The table lists the work function, mean nearest-neighbour distance and surface energy of 12 films that contain gold, calculated with r2SCAN in VASP 6.6.1.

\begin{tabular}{lrrrrr}
\hline
crystal & crystal structure & film & work function (eV) & mean nearest-neighbour distance (Å) & surface energy (J/m²) \\
\hline
BeAu(001) & P2\_13 & 11.6 Å & 4.75 & 2.40 & 1.145 \\
Al5Cu4Au(010) & Cm & 6.2 Å & 4.81 & 2.49 & 1.326 \\
Cu3AuSn4(10-10) & P-3m1 & 7.2 Å & 4.31 & 2.58 & 0.816 \\
Ga2Au(111) & antifluorite & 7.0 Å & 4.25 & 2.61 & 0.731 \\
MgGaAu2(10-10) & P6\_3/mmc & 7.6 Å & 4.40 & 2.65 & 1.212 \\
NiAuSn(001) & I4/mmm & 12.5 Å & 4.51 & 2.66 & 0.732 \\
TiAu4(110) & I4/m & 4.6 Å & 4.67 & 2.72 & 1.162 \\
In2Au(110) & antifluorite & 9.2 Å & 4.30 & 2.84 & 0.657 \\
ScInAu2(110) & Heusler & 7.1 Å & 4.20 & 2.89 & 1.020 \\
AuSn(110) & P4/mmm & 4.9 Å & 4.38 & 2.91 & 0.391 \\
LuAu(110) & CsCl type & 12.3 Å & 3.62 & 2.97 & 1.162 \\
LaAu(010) & Cmcm & 17.0 Å & 2.73 & 3.14 & 0.788 \\
\hline
\end{tabular}

Ranking the crystals by mean nearest-neighbour distance and by work function gives broadly opposite orders, with a larger mean nearest-neighbour distance usually meaning a smaller work function. TiAu4(110) departs from this tendency: its mean nearest-neighbour distance is larger than that of Cu3AuSn4(10-10) (2.72 Å against 2.58 Å), yet its work function is larger (4.67 eV against 4.31 eV).